The band gap, formation energy, maximum zone-centre phonon frequency without LO shift and minimum optical phonon frequency of 18 crystals of space group R32 that contain oxygen in this table come from r2SCAN calculations in the unnamed plane-wave code.

```
crystal    band gap (eV)  formation energy (eV/atom)  max. phonon at Γ, no LO shift (cm⁻¹)  min. optical phonon at Γ (cm⁻¹)
CdSnO3              1.18                      -1.599                                   641                             82.5
CrBiO3              1.04                      -1.644                                   618                             86.5
ZnSnO3              1.87                      -1.715                                   674                             96.0
AlBiO3              1.50                      -2.013                                   628                             70.8
YTlO3               1.52                      -2.274                                   557                            103.1
AlInO3              3.25                      -2.476                                   693                            155.1
ZrAl2PbO6           2.45                      -2.790                                   770                           -229.5
YInO3               3.26                      -2.805                                   593                            138.0
ScInO3              3.54                      -2.813                                   627                            161.8
KLiTa2O6            3.03                      -2.860                                   943                           -164.1
ScGaO3              4.62                      -2.908                                   665                            174.7
BaHfAl2O6           3.79                      -3.138                                   764                           -239.7
SrHfAl2O6           4.36                      -3.279                                   799                           -229.8
YAlO3               4.84                      -3.377                                   716                            124.5
LuAlO3              4.86                      -3.410                                   712                            141.4
ScAlO3              4.98                      -3.493                                   695                            212.0
LaYAl2O6            5.07                      -3.601                                   767                            -82.6
YScO3               4.94                      -3.808                                   612                            166.7
```

Of all crystals here, LaYAl2O6 has the largest band gap and CrBiO3 the smallest. A smaller band gap is mostly found in crystals whose formation energy is higher. The trend fails for YInO3 against KLiTa2O6. Formation energy: -2.805 eV/atom and -2.860 eV/atom. Band gap: 3.26 eV and 3.03 eV. So YInO3 has the higher formation energy, yet its band gap is larger. Where the table shows a negative frequency, the mode is imaginary. The structure in this form is then not stable.